Computed band gap and elastic constant C11 of crystals with the rock-salt structure

Computed values of the band gap and elastic constant C11 are given for 10 crystals with the rock-salt structure. We used PBE+D3 within CP2K 2026.2.

```
crystal,band gap (eV),C11 (GPa)
LiCl,6.4,62.2
NaCl,5.0,50.8
AgCl,0.8,67.4
LaAs,0.0,163.7
AgBr,0.6,66.7
CdO,0.0,184.3
KCl,5.0,35.2
CdS,0.3,138.8
RbCl,4.7,30.0
SrO,3.3,178.3
```

The 5 crystals that contain chlorine have a mean band gap of 4.4 eV. The remaining crystals average 0.8 eV. We observe an inverse trend between the elastic constant C11 and the band gap. Exceptions may occur. An exception appears for LiCl and RbCl. Their elastic constants C11 are 62.2 GPa and 30.0 GPa, so the elastic constant C11 of LiCl is higher. Their band gaps are 6.4 eV and 4.7 eV, so the band gap of LiCl is larger. The comparison of SrO with AgBr gives another counterexample. For SrO, the elastic constant C11 is 178.3 GPa, and for AgBr, it is 66.7 GPa. Despite the higher elastic constant C11, SrO has a band gap of 3.3 eV, which is larger than the 0.6 eV of AgBr.